# Calculated effective hole mass, density and mean nearest-neighbour distance of crystals that contain sulfur

The following table holds calculated values of the effective hole mass, density and mean nearest-neighbour distance for 18 crystals that contain sulfur. The calculations were done with PBEsol in GPAW. The column with the mean atomic mass is given by the formula alone and is not a calculated result.

| crystal | structure | hole mass (mₑ) | density (g/cm³) | mean nearest-neighbour distance (Å) | mean atomic mass (u) |
|---|---|---|---|---|---|
| ZnBeGaCuS4 | I-4 | 0.50 | 3.975 | 2.1847 | 42 |
| ZnCd4Se4S | Cm | 0.17 | 5.507 | 2.5208 | 86 |
| TaNbCu6S8 | P-42m | 0.76 | 4.697 | 2.3189 | 57 |
| KAg2PS4 | I-42m | 0.55 | 3.926 | 2.3155 | 52 |
| NaInS2 | I-42d | 0.63 | 3.218 | 2.5357 | 50 |
| LaLu4Sc3S12 | Pm | 0.54 | 5.301 | 2.5851 | 68 |
| Cd6SeS5 | P3m1 | 0.32 | 5.028 | 2.5272 | 76 |
| SrSnS3 | Pnma | 0.81 | 4.533 | 2.6284 | 61 |
| AlAuSeS | Cc | 0.36 | 6.322 | 2.3343 | 84 |
| LiScS2 | P-6m2 | 0.72 | 2.353 | 2.4996 | 29 |
| CaZnSeS | P3m1 | 0.48 | 3.462 | 2.4800 | 54 |
| LiLu4InS8 | F-43m | 0.48 | 5.545 | 2.5121 | 77 |
| Cd8Se3S5 | P3m1 | 0.29 | 5.207 | 2.5431 | 81 |
| Mg5TeS4 | I4/m | 0.83 | 3.285 | 2.5385 | 38 |
| LiGaSeS | P2/c | 0.54 | 4.437 | 2.5137 | 47 |
| Zn4TeSeS2 | P3m1 | 0.26 | 5.016 | 2.3833 | 67 |
| K2S3 | Cmc2_1 | 2.15 | 2.238 | 2.5065 | 35 |
| KGaS2 | I-42d | 0.74 | 2.871 | 2.5022 | 43 |

The effective hole mass is largest for K2S3 (2.15 mₑ) and smallest for ZnCd4Se4S (0.17 mₑ). A tendency can be seen for the mean atomic mass to be lower where the effective hole mass is larger. Against this tendency, SrSnS3 has a larger effective hole mass than ZnBeGaCuS4 (0.81 mₑ against 0.50 mₑ) and still a higher mean atomic mass (61 u against 42 u). Averaged over the 3 crystals that contain potassium, the effective hole mass comes to 1.15 mₑ. The other crystals give a mean of 0.51 mₑ.